Mean nearest-neighbour distance, density and band gap of crystals of space group R-3

The values in the following table, the mean nearest-neighbour distance, density and band gap of 9 crystals of space group R-3, were obtained from PBEsol calculations in VASP 6.6.1. Unlike the other columns, the mean atomic mass is not calculated but taken from the chemical formula.

| crystal | mean atomic mass (u) | mean nearest-neighbour distance (Å) | density (g/cm³) | band gap (eV) |
|---|---|---|---|---|
| ZrTa6 | 168.1 | 2.82 | 15.36 | 0.0 |
| TiTaAl10 | 41.6 | 2.74 | 4.31 | 0.0 |
| TaNbAl10 | 45.3 | 2.74 | 4.69 | 0.0 |
| PdPt2Te6 | 140.2 | 2.69 | 9.64 | 0.0 |
| ZrZnBr6 | 79.5 | 2.61 | 4.85 | 1.8 |
| SeICl | 80.4 | 2.59 | 3.35 | 1.0 |
| Al3GaS6 | 34.3 | 2.39 | 3.18 | 1.3 |
| ZrSn3O8 | 47.9 | 2.08 | 7.05 | 2.2 |
| AlIn3O6 | 46.7 | 2.03 | 6.63 | 1.7 |

Of the crystals in the table, ZrTa6 has the largest mean nearest-neighbour distance, at 2.82 Å, while AlIn3O6 has the smallest, at 2.03 Å. On the whole, the band gap is smaller where the mean nearest-neighbour distance is larger, although the rule is not strict. ZrZnBr6 and Al3GaS6 provide a counterexample. The mean nearest-neighbour distance of ZrZnBr6 is larger (2.61 Å against 2.39 Å), but the band gap of ZrZnBr6 is larger (1.8 eV against 1.3 eV).